### Table of films that contain silicon: minimum direct gap, ionisation energy and electron affinity

With LDA in GPAW, the minimum direct gap, ionisation energy and electron affinity were calculated for 17 films that contain silicon. The results are listed in the table. Relaxation of the structures was done beforehand, with PBE.

| crystal | crystal structure | film | minimum direct gap (eV) | ionisation energy (eV) | electron affinity (eV) |
|---|---|---|---|---|---|
| SiSn(100) | Pmma | 10.5 Å, H-capped | 1.04 | 4.49 | 3.707 |
| SiGe4Sn(11-20) | P3m1 | 8.3 Å, H-capped | 1.06 | 4.52 | 3.684 |
| SiGe(010) | Amm2 | 9.9 Å, H-capped | 0.92 | 4.59 | 3.671 |
| SiGe2Pb(100) | Pmn2_1 | 8.4 Å | 0.33 | 4.77 | 4.570 |
| Si2Sn(110) | Imma | 9.7 Å, H-capped | 1.44 | 4.92 | 3.830 |
| SiC(110) | zinc blende | 12.4 Å, H-capped | 1.83 | 5.14 | 3.328 |
| CuSi2P3(11-20) | P3m1 | 3.8 Å | 0.93 | 5.34 | 4.517 |
| Si5Te2S8(110) | – | 10 Å, Te at the surface | 1.64 | 5.62 | 4.064 |
| ZnSiN2(11-20) | P3m1 | 4.6 Å | 1.16 | 5.94 | 4.784 |
| Si3N4(0001) | P6_3/m | 4.4 Å | 1.32 | 6.12 | 4.896 |
| Si5PbC6(10-10) | P31m | 14.4 Å | 1.88 | 6.13 | 4.591 |
| SiSe2(110) | I-42d | 10.6 Å | 1.88 | 6.35 | 4.474 |
| Si2N2O(010) | Cmc2_1 | 5.5 Å | 2.82 | 6.43 | 3.708 |
| Si2SnO6(001) | C2/c | 5.1 Å | 1.78 | 7.08 | 5.345 |
| HfSiO4(110) | I4_1/amd | 9.4 Å | 4.17 | 8.19 | 4.018 |
| SiO2(001) | P4_32_12 | 8.8 Å | 3.53 | 8.37 | 4.864 |
| SiGeO4(100) | P-42_1m | 8.7 Å | 2.67 | 8.48 | 5.814 |

On the whole, the minimum direct gap is larger in crystals whose ionisation energy is higher. The trend is not without exceptions. One exception is Si3N4(0001) compared with SiC(110): Si3N4(0001) has the higher ionisation energy of the two (6.12 eV against 5.14 eV), yet its minimum direct gap is smaller (1.32 eV against 1.83 eV).